Films that contain tantalum compared by work function and density of states near the Fermi level

Each row of the table is one of 8 films that contain tantalum, and the columns give the work function and density of states near the Fermi level. These values were obtained by calculation with r2SCAN in GPAW.

```
crystal,crystal structure,film,work function (eV),DOS within 0.2 eV of the Fermi level (states/eV per atom)
TiTaAl3Co(010),Amm2,7.3 Å,4.218,0.571
Ta2NbSi6(001),C222,6.6 Å,4.198,0.743
TaNbAsP(010),Imm2,10.2 Å,4.685,0.496
TaW2Mo2(100),C2/m,19.4 Å,4.340,0.561
Zr2Ta3C5(110),–,"8 Å, Zr at the surface",3.091,0.237
HfTaC2(11-20),R-3m,4.8 Å,3.859,0.413
HfTa2C3(001),I4/mmm,20.2 Å,3.521,0.307
Ti2Ta3C5(110),–,"8 Å, Ti at the surface",3.667,0.336
```

There is a tendency here, though not a strict law. A larger work function generally goes with a higher density of states near the Fermi level. Not every pair follows this rule. TaNbAsP(010) has a larger work function than Ta2NbSi6(001) (4.685 eV against 4.198 eV), yet its density of states near the Fermi level is lower: 0.496 states/eV per atom against 0.743 states/eV per atom.

Splitting the table helps here. Crystals that contain carbon, 4 in all, average 3.534 eV in work function, and the rest average 4.360 eV. Of all the crystals listed, TaNbAsP(010) has the largest work function and Zr2Ta3C5(110) the smallest work function, with 4.685 eV and 3.091 eV.